I've put the minimum direct gaps of 6 crystals of four elements into the table below. The figures come from PBE0+D4 calculations run in the unnamed code. The crystal structures themselves come from an earlier relaxation with PBE. Unlike the other values, the mean atomic mass does not depend on the calculations, only on the formula.

<table>
<tr><th>crystal</th><th>minimum direct gap (eV)</th><th>mean atomic mass (u)</th></tr>
<tr><td>LiIn2CuTe4 (I-4)</td><td>1.99</td><td>101.32</td></tr>
<tr><td>Zn2Cd4TeS5 (P3m1)</td><td>1.77</td><td>72.36</td></tr>
<tr><td>LiIn2CuSe4 (I-4)</td><td>2.01</td><td>77.00</td></tr>
<tr><td>InGaZnO4 (R3m)</td><td>3.48</td><td>44.85</td></tr>
<tr><td>ZnCdSeS (Pmm2)</td><td>2.55</td><td>72.21</td></tr>
<tr><td>LiIn2CuS4 (I-4)</td><td>2.52</td><td>53.55</td></tr>
</table>

InGaZnO4 has the largest minimum direct gap in the table, at 3.48 eV, and Zn2Cd4TeS5 the smallest, at 1.77 eV. Broadly, the larger the minimum direct gap, the lower the mean atomic mass, though the rule is not strict. There are exceptions, such as LiIn2CuTe4 compared with Zn2Cd4TeS5. The minimum direct gap is larger for LiIn2CuTe4, at 1.99 eV rather than 1.77 eV, and yet the mean atomic mass is higher, at 101.32 u rather than 72.36 u. Although LiIn2CuTe4 and LiIn2CuSe4 share nearly the same minimum direct gap, 1.99 eV against 2.01 eV, the mean atomic mass of LiIn2CuTe4 is 101.32 u and that of LiIn2CuSe4 is 77.00 u, a clear difference.